Below you'll find surface energy and mean nearest-neighbour distance for 9 films that contain aluminium. These are calculated values. I used UPET with PET-OMAD-S.

| crystal | crystal structure | film | surface energy (J/m²) | mean nearest-neighbour distance (Å) |
|---|---|---|---|---|
| AlAgSe2(110) | I-42d | 4.2 Å | 0.3 | 2.399 |
| Al2B3As5(11-20) | R3m | 3.6 Å | 0.6 | 2.070 |
| Al3GaIn2As3P3(010) | Cm | 18.2 Å | 0.8 | 2.406 |
| Al3InP4(11-20) | P3m1 | 5.9 Å | 0.9 | 2.358 |
| Al2GaP3(010) | Imm2 | 17.5 Å | 1.0 | 2.349 |
| NbAl12(001) | Im-3 | 11.4 Å | 1.3 | 2.721 |
| TiAl2Ag(110) | P4/mmm | 10.2 Å | 1.5 | 2.765 |
| TiAl(110) | P4/mmm | 14.0 Å | 1.8 | 2.776 |
| AlIr(110) | CsCl type | 6.3 Å | 2.1 | 2.551 |

For mean nearest-neighbour distance, TiAl(110) is at the top with 2.776 Å. Al2B3As5(11-20) is at the bottom with 2.070 Å. Surface energy and mean nearest-neighbour distance tend to go together. Where the surface energy is higher, the mean nearest-neighbour distance is usually larger too. Compare Al2GaP3(010) with AlAgSe2(110). Al2GaP3(010) has a higher surface energy (1.0 J/m² against 0.3 J/m²). Its mean nearest-neighbour distance, though, is smaller: 2.349 Å against 2.399 Å.